Films with (10-10) faces compared by density of states near the Fermi level, mean nearest-neighbour distance, surface energy and work function

Below are 6 films with (10-10) faces with their density of states near the Fermi level, mean nearest-neighbour distance, surface energy and work function, all computed with r2SCAN using the unnamed code.

| crystal | crystal structure | film | DOS within 0.2 eV of the Fermi level (states/eV per atom) | mean nearest-neighbour distance (Å) | surface energy (J/m²) | work function (eV) |
|---|---|---|---|---|---|---|
| Cr2N(10-10) | P-31m | 4.1 Å | 1.17 | 1.888 | 2.751 | 4.2 |
| NiCu(10-10) | R-3m | 5.0 Å | 1.23 | 2.406 | 2.281 | 4.7 |
| HfN(10-10) | NiAs type | 10.8 Å | 0.36 | 2.223 | 2.221 | 3.9 |
| PtRh(10-10) | R-3m | 5.5 Å | 1.68 | 2.620 | 2.190 | 5.2 |
| NbAl5(10-10) | P6_322 | 8.7 Å | 0.46 | 2.709 | 1.845 | 3.9 |
| ThRh2(10-10) | P6_3/mmc | 8.1 Å | 0.70 | 2.648 | 1.628 | 3.3 |

Sorting by surface energy roughly reverses the order by mean nearest-neighbour distance, with smaller mean nearest-neighbour distances mostly among crystals of higher surface energy. An exception: NiCu(10-10) has a higher surface energy than HfN(10-10) (2.281 J/m² against 2.221 J/m²), yet its mean nearest-neighbour distance is larger (2.406 Å against 2.223 Å).